Listed below are 6 crystals that contain silicon together with their transverse speed of sound, Young's modulus, bulk modulus and volume per atom, each obtained from a CHGNet 0.3.0 calculation in the chgnet package.

| crystal | structure | transverse speed of sound (km/s) | Young's modulus (GPa) | bulk modulus (GPa) | volume per atom (Å³) |
|---|---|---|---|---|---|
| SnSiO4 | Cmmm | 3.8 | 224.3 | 212.71 | 10.152 |
| Hf2WSiO8 | P2 | 2.6 | 162.1 | 195.66 | 11.197 |
| TiZnNi3SiO8 | R3m | 3.0 | 124.3 | 135.55 | 10.304 |
| MoSi2 | I4/mmm | 2.6 | 115.1 | 217.13 | 13.590 |
| SiO2 | P6_222 | 3.7 | 91.4 | 131.22 | 14.058 |
| SiO2 | P3_221 | 4.0 | 88.6 | 44.32 | 13.823 |

The volume per atom and the Young's modulus broadly move in opposite directions: entries whose volume per atom is larger mostly have a Young's modulus that is lower. One departure from the trend involves Hf2WSiO8 and TiZnNi3SiO8. The volume per atom is 11.197 Å³ for Hf2WSiO8 and 10.304 Å³ for TiZnNi3SiO8, whereas the Young's modulus is 162.1 GPa and 124.3 GPa respectively, so the Young's modulus of Hf2WSiO8 is higher despite its larger volume per atom. SnSiO4 and TiZnNi3SiO8 have almost the same volume per atom (10.152 Å³ and 10.304 Å³) but a clearly different Young's modulus (224.3 GPa and 124.3 GPa).